Calculations with GLLB-SC in GPAW 26.7.0 gave the band gap and effective electron mass of 10 crystals that contain germanium, which are listed in the table. The calculations used structures relaxed beforehand with PBE. The mean atomic mass column followed directly from each formula and was not calculated.

| crystal | band gap (eV) | electron mass (mₑ) | mean atomic mass (u) |
|---|---|---|---|
| Ge4SnTe4S (Cm) | 0.7 | 0.194 | 95.17 |
| Hf2GeSn3N8 (Pm) | 2.0 | 0.255 | 64.13 |
| Zr2HfGeO8 (P-4m2) | 2.5 | 0.456 | 46.80 |
| HfSiGe2N4O2 (P1) | 4.9 | 0.437 | 43.99 |
| Ge5SnN8 (F-43m) | 2.3 | 0.158 | 42.42 |
| Zr3SiGe2N8 (C2) | 3.3 | 0.549 | 39.93 |
| ZrGe3O8 (C222) | 4.3 | 0.425 | 36.43 |
| MgZn3Si2Ge2N8 (P1) | 4.4 | 0.276 | 33.37 |
| ZrSiGeO6 (P2) | 8.2 | 0.862 | 31.99 |
| Mg3ZnSi2Ge2N8 (P1) | 4.8 | 0.298 | 28.24 |

The band gap was largest for ZrSiGeO6, with 8.2 eV, and smallest for Ge4SnTe4S, with 0.7 eV. Crystals with a higher mean atomic mass mostly had a smaller band gap. Against this, HfSiGe2N4O2 had a higher mean atomic mass than ZrGe3O8 (43.99 u and 36.43 u), while its band gap was larger (4.9 eV and 4.3 eV). For the 3 entries that contain tin, the mean band gap came to 1.7 eV. For the others it came to 4.6 eV.